This table gives the minimum direct gap, effective electron mass and effective hole mass of 18 crystals of three elements. The values come from PBEsol calculations run in FLEUR. No calculation was needed for the mean atomic mass. The formula determines it.

```
crystal          structure  mean atomic mass (u)  minimum direct gap (eV)  electron mass (mₑ)  hole mass (mₑ)
LaNbO4                Cmmm                  49.3                      2.5               0.762           1.305
Ba3GeO4              Pm-3m                  68.6                      1.5               0.336           0.899
NbFeAs        half-Heusler                  74.6                      1.3               0.292           0.887
Sc3InN4               C2/m                  38.2                      1.4               0.477           0.742
ScGaO3                 R3m                  32.5                      2.1               0.278           0.653
Al5GaN6               P31m                  24.1                      3.7               0.288           0.630
HfGeN2                 R3m                  69.8                      1.4               0.535           0.579
HfPdSn        half-Heusler                 134.5                      1.3               0.492           0.507
NaCaP                P-62m                  31.3                      1.3               0.256           0.440
Sc3BiN4               C2/m                  50.0                      1.3               0.534           0.409
HfSnO3    cubic perovskite                  69.0                      1.7               0.239           0.377
LaYSe3                P3m1                  92.9                      1.6               0.527           0.305
RbLuTe2               R-3m                 128.9                      2.0               0.422           0.285
LiScTe2               R-3m                  76.8                      1.1               0.459           0.262
Ga2InN3              I-4m2                  49.4                      0.7               0.084           0.209
Al2SbAs              P-4m2                  62.7                      0.6               0.126           0.184
ZnHgS2                 R3m                  82.5                      0.3               0.057           0.145
CaZn2As2             P-3m1                  64.1                      0.4               0.194           0.143
```

Among these crystals, the minimum direct gap is largest for Al5GaN6 (3.7 eV). It is smallest for ZnHgS2 (0.3 eV). In most cases, the crystal with the larger effective hole mass also has the larger minimum direct gap. Some pairs break this pattern. Against the trend, the minimum direct gap of NbFeAs is smaller than that of RbLuTe2, at 1.3 eV against 2.0 eV. This holds although the effective hole mass of NbFeAs is larger, at 0.887 mₑ against 0.285 mₑ. The mean minimum direct gap is 2.2 eV for the 3 crystals that contain gallium. It is 1.3 eV for the remaining crystals.